### Table of mean nearest-neighbour distance and band gap for films that contain oxygen

Listed here are 9 films that contain oxygen together with their mean nearest-neighbour distance and band gap, each obtained from an r2SCAN calculation in the unnamed code.

```json
[
  {"crystal": "RbReO4(001)", "crystal structure": "I4_1/a", "film": "9.7 Å", "mean nearest-neighbour distance (Å)": 1.93, "band gap (eV)": 4.8},
  {"crystal": "ThZrTiO6(010)", "crystal structure": "Cm", "film": "5.8 Å", "mean nearest-neighbour distance (Å)": 1.95, "band gap (eV)": 3.7},
  {"crystal": "SiO2(10-11)", "crystal structure": "–", "film": "14 Å, O at the surface", "mean nearest-neighbour distance (Å)": 1.59, "band gap (eV)": 2.8},
  {"crystal": "SrSnO3(001)", "crystal structure": "Pnma", "film": "5.7 Å", "mean nearest-neighbour distance (Å)": 2.08, "band gap (eV)": 2.5},
  {"crystal": "Li3AlGa2O6(010)", "crystal structure": "Cm", "film": "9.2 Å", "mean nearest-neighbour distance (Å)": 1.78, "band gap (eV)": 2.5},
  {"crystal": "Si6SeO11(10-11)", "crystal structure": "–", "film": "14 Å, Se at the surface", "mean nearest-neighbour distance (Å)": 1.66, "band gap (eV)": 1.7},
  {"crystal": "Si6SO11(10-11)", "crystal structure": "–", "film": "14 Å, S at the surface", "mean nearest-neighbour distance (Å)": 1.63, "band gap (eV)": 1.6},
  {"crystal": "AmRbO2F2(11-20)", "crystal structure": "R-3m", "film": "8.5 Å", "mean nearest-neighbour distance (Å)": 2.17, "band gap (eV)": 0.7},
  {"crystal": "IrO2(101)", "crystal structure": "rutile", "film": "5.2 Å", "mean nearest-neighbour distance (Å)": 1.91, "band gap (eV)": 0.0}
]
```

Among these crystals, AmRbO2F2(11-20) has the largest mean nearest-neighbour distance, at 2.17 Å, and SiO2(10-11) the smallest, at 1.59 Å. In this table, the mean nearest-neighbour distance and the band gap show no clear relation to each other. RbReO4(001) and IrO2(101) differ little in mean nearest-neighbour distance (1.93 Å and 1.91 Å) but clearly in band gap (4.8 eV and 0.0 eV).